Calculated values: mean nearest-neighbour distance, formation energy and maximum zone-centre phonon frequency without LO shift of crystals that contain carbon

The table below lists the mean nearest-neighbour distance, formation energy and maximum zone-centre phonon frequency without LO shift of 14 crystals that contain carbon, calculated with MACE-MPA-0 in MACE 0.3.16.

| crystal | structure | mean nearest-neighbour distance (Å) | formation energy (eV/atom) | max. phonon at Γ, no LO shift (cm⁻¹) |
|---|---|---|---|---|
| Hf4P3C | Pmmm | 2.459 | −1.13 | 436.53 |
| Hf2Nb3C5 | R-3m | 2.270 | −0.76 | 659.11 |
| Nb4MoCN4 | P3m1 | 2.213 | −0.74 | 572.52 |
| NaTi2AsC | P4mm | 2.284 | −0.39 | 473.62 |
| TaNbMoC3 | P3m1 | 2.213 | −0.35 | 595.90 |
| Zn6B2C3O3 | Pmm2 | 1.782 | −0.11 | 1517.88 |
| Mg2Ag2CO | R3m | 2.267 | −0.09 | 439.78 |
| Ni6Sn2C | P-62m | 2.270 | 0.05 | 423.52 |
| ZrSi5SnC5 | Cm | 1.941 | 0.09 | 765.61 |
| NbGaGeC | P3m1 | 2.214 | 0.22 | 439.28 |
| WSiC2 | P-4m2 | 1.925 | 0.23 | 698.13 |
| GeSn2C | Pmn2_1 | 2.319 | 0.49 | 456.45 |
| GeSn2C | R3m | 2.324 | 0.58 | 473.56 |
| GePb4C3 | Amm2 | 2.356 | 1.20 | 406.36 |

Among these crystals, Hf4P3C shows the largest mean nearest-neighbour distance (2.459 Å), while Zn6B2C3O3 shows the smallest (1.782 Å). A larger mean nearest-neighbour distance tends to go with a lower maximum zone-centre phonon frequency without LO shift, although the relation is not strict. Compared with NbGaGeC, NaTi2AsC has a larger mean nearest-neighbour distance (2.284 Å versus 2.214 Å) but a higher maximum zone-centre phonon frequency without LO shift (473.62 cm⁻¹ versus 439.28 cm⁻¹), contrary to the general pattern. The comparison of GeSn2C (R3m) with Ni6Sn2C also runs against the tendency. With a mean nearest-neighbour distance of 2.324 Å, compared with 2.270 Å for Ni6Sn2C, GeSn2C (R3m) has the larger mean nearest-neighbour distance of the two, but its maximum zone-centre phonon frequency without LO shift is higher: 473.56 cm⁻¹ against 423.52 cm⁻¹.